For 12 crystals that contain oxygen, the table gives the maximum atomic spin moments as calculated with PBE using CP2K. The crystal structures were relaxed with PBEsol beforehand. The column of mean atomic mass is taken from the formula of each crystal.

```
crystal,structure,mean atomic mass (u),max. spin moment of an atom (μB)
Sc2FeSO3,P-6m2,32,3.63
TiMnO3,R3c,30,4.56
TiNbO4,Pnc2,34,0.00
Nb2MnO6,P4_2/mnm,37,4.55
Ca2NiWO6,Fm-3m,42,1.71
Li2MnO2,P-3m1,20,5.06
RhMoS2O2,Cmmm,49,0.00
Sr3ZrTiRuO9,P3m1,43,0.00
Mn3SO6,R3,29,4.76
TiZn2Ni2SiO8,Imm2,32,1.55
GaFeO3,R-3,35,4.10
SrCaMn2O6,P4/mmm,33,2.87
```

As a rule, the maximum atomic spin moment is smaller where the mean atomic mass is higher, with some exceptions. Nb2MnO6 has a higher mean atomic mass than TiZn2Ni2SiO8 (37 u against 32 u). Its maximum atomic spin moment, at 4.55 μB, is nevertheless larger than the 1.55 μB of TiZn2Ni2SiO8. Ca2NiWO6 and TiNbO4 form a further exception: Ca2NiWO6 has the higher mean atomic mass (42 u against 34 u), yet its maximum atomic spin moment is larger than that of TiNbO4 (1.71 μB against 0.00 μB). For the 5 crystals that contain manganese, the mean maximum atomic spin moment comes to 4.36 μB. For the others it comes to 1.57 μB.